Calculations with rVV10 in Quantum ESPRESSO 7.5 give the band gap and energy above the bulk of the 15 single layers that contain selenium collected in the table.

| crystal | band gap (eV) | energy above the bulk (J/m²) |
|---|---|---|
| WSe2 | 1.506 | 0.47 |
| Ge2SeS | 1.424 | 0.53 |
| MoSe2 | 1.395 | 0.47 |
| WTeSe | 1.299 | 0.50 |
| GeSe | 1.223 | 0.50 |
| Pt4SeS3O4 | 1.107 | 0.86 |
| PtGeSe2S2 | 1.101 | 0.45 |
| Sc2TeSe2 | 1.012 | 0.34 |
| Cd2AsPSe6 | 0.949 | 0.37 |
| PbAs2Te2Se2 | 0.601 | 0.45 |
| GeSb2Te2Se2 | 0.360 | 0.60 |
| SnSb2Te2Se2 | 0.191 | 0.51 |
| CdGeSe3 | 0.000 | 0.59 |
| TiSnSe4 | 0.000 | 0.41 |
| ZrHfTe2Se2 | 0.000 | 0.40 |

The 3 crystals that contain sulfur have a mean band gap of 1.211 eV, the others one of 0.711 eV. The energy above the bulk and the band gap of these crystals do not appear to be related in any clear way.